## How crystals that contain iridium compare in density of states near the Fermi level and Fermi velocity

What follows are the calculated density of states near the Fermi level and Fermi velocity of 11 crystals that contain iridium. The method was PBE, and the program was CP2K 2026.2. No calculation was needed for the mean atomic mass. The chemical formula fixes it.

```
crystal    structure  DOS within 0.2 eV of the Fermi level (states/eV per atom)  mean atomic mass (u)  mean Fermi velocity (×10⁵ m/s)
IrMo         WC type                                                        0.8                 144.1                             5.8
IrMo2       fluorite                                                        1.0                 128.0                             3.7
NbIr            Pmma                                                        1.0                 142.6                             4.1
ZrIr3     Cu3Au type                                                        0.7                 167.0                             5.0
TaAgIrMo        Pmm2                                                        0.8                 144.2                             3.4
AgIr            Cmmm                                                        1.1                 150.0                             3.6
Au2PtIr        P-6m2                                                        1.3                 195.3                             3.0
PtIr3           Cmmm                                                        1.2                 192.9                             4.5
GaIr2As        P-6m2                                                        0.4                 132.3                             7.3
LiAl2Ir      Heusler                                                        0.4                  63.3                             7.7
IrSi       CsCl type                                                        1.2                 110.2                             3.3
```

As a rule, the density of states near the Fermi level is lower where the Fermi velocity is higher. PtIr3 and TaAgIrMo break the pattern. The Fermi velocity of PtIr3, 4.5 ×10⁵ m/s, is higher than the 3.4 ×10⁵ m/s of TaAgIrMo. Even so, its density of states near the Fermi level is higher: 1.2 states/eV per atom against 0.8 states/eV per atom.